The following table contains the band gap, net spin moment per atom and surface energy of 7 films with (11-20) faces. These values were obtained by calculation with r2SCAN, run in the unnamed code.

```
crystal           crystal structure    film  band gap (eV)  net moment per atom (μB)  surface energy (J/m²)
La2MgMnO6(11-20)                R-3   5.5 Å          1.578                     0.300                   1.28
CoAs2O6(11-20)                P-31m   9.6 Å          1.302                     0.333                   1.35
MnZn4Se5(11-20)                 R3m   6.1 Å          1.505                     0.500                   0.46
MnNiF6(11-20)                   R-3   7.4 Å          0.000                     0.655                   1.16
Ni4PdPt2(11-20)                 R3m   6.6 Å          0.000                     0.698                   2.03
NaCrS2(11-20)                  R-3m   3.5 Å          0.000                     0.750                   0.68
CaEu(11-20)                 WC type  11.7 Å          0.000                     4.086                   0.54
```

The table showed a tendency for the net spin moment per atom to be smaller in crystals where the band gap was larger. Compared with CoAs2O6(11-20), MnZn4Se5(11-20) had a larger band gap, 1.505 eV against 1.302 eV, and yet a larger net spin moment per atom, 0.500 μB against 0.333 μB, contrary to the tendency. No crystal in the table exceeded CaEu(11-20) in net spin moment per atom (4.086 μB), and none fell below La2MgMnO6(11-20) (0.300 μB).